## Point defects in crystals that contain bismuth: calculated distance to the site's neighbours, change in volume per atom and density of states near the Fermi level

Here are the distance to the site's neighbours, change in volume per atom and density of states near the Fermi level I calculated for 11 point defects in crystals that contain bismuth, using r2SCAN as implemented in VASP.

```
crystal      crystal structure                      defect  mean distance to neighbours (Å)  change in volume (%)  DOS within 0.4 eV of the Fermi level (states/eV per atom)
Nb6BiSb                   Pm-3  Si-doped, cell of 32 atoms                           2.8849                  -1.1                                                        0.7
Bi2SbSe3                 P-3m1  Ge-doped, cell of 24 atoms                           2.9114                  -1.0                                                        0.5
AuSnBi                    P3m1  Sb-doped, cell of 27 atoms                           2.7379                  -0.2                                                        0.5
InTlBi2                   Pmma                      25% Mg                           3.4505                  -1.8                                                        0.5
LaTi2BiO6                  R32  Cl-doped, cell of 30 atoms                           2.5262                   5.6                                                        0.4
PtBiSb                      R3                    12.5% In                           2.8183                  -0.5                                                        0.3
Ba2Pd4BiAs3               I4mm                      25% Cu                           2.5406                  -1.4                                                        0.3
In3Bi3S8                  R-3m  Zn-doped, cell of 28 atoms                           2.6125                  -2.3                                                        0.2
La2BiO2                 I4/mmm                      25% Lu                           2.1989                  -4.6                                                        0.1
In5Bi2P3                 I-4m2                      20% Si                           2.5455                  -4.9                                                        0.1
GaIn2BiP2                 P3m1  Si-doped, cell of 24 atoms                           2.4593                  -2.8                                                        0.1
```

The density of states near the Fermi level and the distance to the site's neighbours broadly go together here, so that a higher density of states near the Fermi level usually comes with a larger distance to the site's neighbours. Not every pair fits, though. Cl-doped LaTi2BiO6 has a density of states near the Fermi level of 0.4 states/eV per atom and Zn-doped In3Bi3S8 one of 0.2 states/eV per atom, so Cl-doped LaTi2BiO6 is the one with the higher density of states near the Fermi level, and still its distance to the site's neighbours of 2.5262 Å is smaller than the 2.6125 Å of Zn-doped In3Bi3S8. No crystal in the table has a distance to the site's neighbours above that of InTlBi2 with 25% Mg, which is 3.4505 Å, or below that of La2BiO2 with 25% Lu, which is 2.1989 Å.